### Calculated band gap, effective hole mass and effective electron mass of crystals that contain silicon

Here we collect 6 crystals that contain silicon. For each one the table gives the band gap, effective hole mass and effective electron mass, calculated with LDA using GPAW 26.7.0. The geometries come from an earlier relaxation with HSE06.

```
crystal                band gap (eV)  hole mass (mₑ)  electron mass (mₑ)
Cu2HgSiS4 (I-42m)               0.43             0.4               0.122
NbCoSi (half-Heusler)           0.83             0.5               0.205
GaSiO3 (P-31m)                  3.79             0.6               0.397
SrAu2SiS4 (I222)                1.21             0.6               0.315
CaAu2SiS4 (I222)                1.51             0.6               0.399
Au2SiPbS4 (I222)                1.54             0.7               0.539
```

If you compare pairs of crystals, the one with the larger effective hole mass mostly also has the larger effective electron mass. As a rule, LDA underestimates band gaps relative to measurement.